Films with (11-20) faces that contain arsenic: band gap and electron affinity

Below are 16 films with (11-20) faces that contain arsenic. Their band gap and electron affinity were calculated with HSE06. The program was VASP 6.6.1. Before these calculations, all structures were relaxed with PBEsol.

```
crystal               crystal structure                     film  band gap (eV)  electron affinity (eV)
AsP(11-20)                            –   9 Å, As at the surface           0.57                    4.68
AlInAsP(11-20)                     P3m1                    6.1 Å           1.73                    4.17
Cd2AsBr(11-20)                     P3m1                    6.7 Å           1.85                    3.80
AlIn2Sb2As(11-20)                  P3m1                    4.4 Å           1.96                    3.44
Ga2InSb2As(11-20)                  P3m1                    8.6 Å           1.35                    3.70
GaTlAsP(11-20)                      R3m                    6.2 Å           0.95                    4.40
GaAs(11-20)                    wurtzite                   10.0 Å           1.89                    3.62
Cd2AsCl(11-20)                     P3m1                    4.4 Å           2.55                    3.40
Al2BiAs(11-20)                     P3m1                    4.2 Å           2.17                    3.39
In20Sb2As3P15(11-20)                  –  10 Å, Sb at the surface           1.53                    3.90
Al5SbAs4(11-20)                     R3m                    4.1 Å           2.46                    3.52
AlAs(11-20)                    wurtzite                   10.0 Å           2.22                    3.69
Al3Sb2As(11-20)                    P3m1                    4.2 Å           2.23                    3.51
Al3AsP2(11-20)                     P3m1                    7.8 Å           1.95                    4.14
In2AsP(11-20)                       R3m                    6.3 Å           1.04                    4.37
AlGaInAs3(11-20)                   P3m1                    6.2 Å           0.90                    4.60
```

The band gap and the electron affinity tend to move in opposite directions. There may be exceptions. Not every pair follows the trend. For Al5SbAs4(11-20), the band gap is 2.46 eV and the electron affinity is 3.52 eV. For Al2BiAs(11-20), they are 2.17 eV and 3.39 eV. So Al5SbAs4(11-20) has the larger band gap but the larger electron affinity. Averaged over the 6 crystals that contain phosphorus, the band gap is 1.29 eV. Averaged over the others, it is 1.96 eV.